This page gives calculated electron affinity, band gap and ionisation energy for 6 films that contain zirconium. The calculations were done in VASP 6.6.1 at the PBE level. The crystal structures had been relaxed with PBEsol before these calculations.

| crystal | crystal structure | film | electron affinity (eV) | band gap (eV) | ionisation energy (eV) |
|---|---|---|---|---|---|
| ZrHfSe4(100) | I-4m2 | 10.5 Å | 5.2 | 0.521 | 5.7 |
| ZrS2(001) | P2_1/c | 15.6 Å | 4.5 | 0.948 | 5.4 |
| ZrSi3O8(010) | Cmmm | 9.5 Å | 4.3 | 2.310 | 6.6 |
| ZrTiO4(110) | Pmc2_1 | 10.7 Å | 4.2 | 3.156 | 7.3 |
| ZrHfO4(010) | Pc | 10.5 Å | 3.2 | 3.974 | 7.2 |
| ZrO2(100) | P4_2/nmc | 5.4 Å | 2.1 | 2.578 | 4.7 |

On the whole, the band gap and the electron affinity move in opposite directions: a larger band gap tends to come with a smaller electron affinity. The trend breaks for ZrTiO4(110) and ZrO2(100). ZrTiO4(110) has a band gap of 3.156 eV and ZrO2(100) one of 2.578 eV, yet the electron affinity is 4.2 eV for ZrTiO4(110) and 2.1 eV for ZrO2(100), so larger for ZrTiO4(110).